## Table of maximum shift of a host atom, outward shift of the neighbours and defect formation energy for point defects in crystals that contain niobium

Below are 6 point defects in crystals that contain niobium with their maximum shift of a host atom, outward shift of the neighbours and defect formation energy. All values were calculated with SevenNet-l3i5 using SevenNet.

| crystal | crystal structure | defect | max. shift of a host atom (Å) | mean outward shift of neighbours (Å) | defect formation energy (eV) |
|---|---|---|---|---|---|
| Ta4Nb4CN3 | P3m1 | C-on-N antisite (site 3 of 3), cell of 48 atoms | 0.01 | 0.01 | 0.813 |
| NbS2 | – | S-on-Nb antisite, sheet, cell of 36 atoms | 0.28 | 0.17 | 1.809 |
| NbP2 | C2/m | P vacancy (4-fold site), cell of 35 atoms | 0.19 | 0.19 | 2.128 |
| NbP | WC type | P vacancy, cell of 35 atoms | 0.03 | 0.00 | 3.174 |
| MgTaNbO6 | P4_2nm | O vacancy (site 2 of 3), cell of 35 atoms | 0.36 | 0.28 | 5.093 |
| BaSrNb2O6 | Fm-3m | O vacancy, cell of 29 atoms | 0.05 | -0.05 | 5.825 |

The O vacancy in MgTaNbO6 comes out on top for outward shift of the neighbours with 0.28 Å, while the O vacancy in BaSrNb2O6 sits at the bottom with -0.05 Å. The maximum shift of a host atom and the outward shift of the neighbours mostly move together, so a larger maximum shift of a host atom usually means a larger outward shift of the neighbours. Not every pair fits. The maximum shift of a host atom of the O vacancy in BaSrNb2O6 is larger than that of the C-on-N antisite in Ta4Nb4CN3 (0.05 Å against 0.01 Å), and still the outward shift of the neighbours of the O vacancy in BaSrNb2O6 is smaller (-0.05 Å against 0.01 Å).